**A computational survey of effective electron mass and formation energy in crystals of space group P-4m2**

The table below summarises the effective electron mass and formation energy of 15 crystals of space group P-4m2. All values were obtained from r2SCAN calculations performed in GPAW.

```
crystal        electron mass (mₑ)  formation energy (eV/atom)
Ba2HI2F                      0.52                      -2.397
Hf4SiGeSn2O16                0.52                      -2.812
CsKMgS2                      0.44                      -1.031
AlGaIn2Sb2As2                0.04                      -0.324
Al2AsP                       0.30                      -0.689
ZnHgSe2                      0.05                      -0.550
Cs3TlSn2Cl12                 0.58                      -1.661
CsKMgSe2                     0.32                      -1.026
ZnBeS2                       0.41                      -1.095
ZrTi3O8                      0.73                      -3.391
AlInP2                       0.32                      -0.552
LiInSe2                      0.19                      -1.042
CsKMgTe2                     0.27                      -0.899
Y3AgAs2Te2                   1.06                      -1.118
Si3SnO8                      0.76                      -2.486
```

The effective electron mass is largest for Y3AgAs2Te2, at 1.06 mₑ, and smallest for AlGaIn2Sb2As2, at 0.04 mₑ. A higher formation energy is, for the most part, accompanied by a smaller effective electron mass. Y3AgAs2Te2 and Hf4SiGeSn2O16 run counter to this tendency. The formation energy of Y3AgAs2Te2 (-1.118 eV/atom) exceeds that of Hf4SiGeSn2O16 (-2.812 eV/atom), whereas the effective electron mass of Y3AgAs2Te2 (1.06 mₑ) is larger than that of Hf4SiGeSn2O16 (0.52 mₑ). The tendency is broken too by AlInP2 relative to LiInSe2: despite the higher formation energy of AlInP2 (-0.552 eV/atom, against -1.042 eV/atom for LiInSe2), the effective electron mass of AlInP2 (0.32 mₑ) is larger than that of LiInSe2 (0.19 mₑ).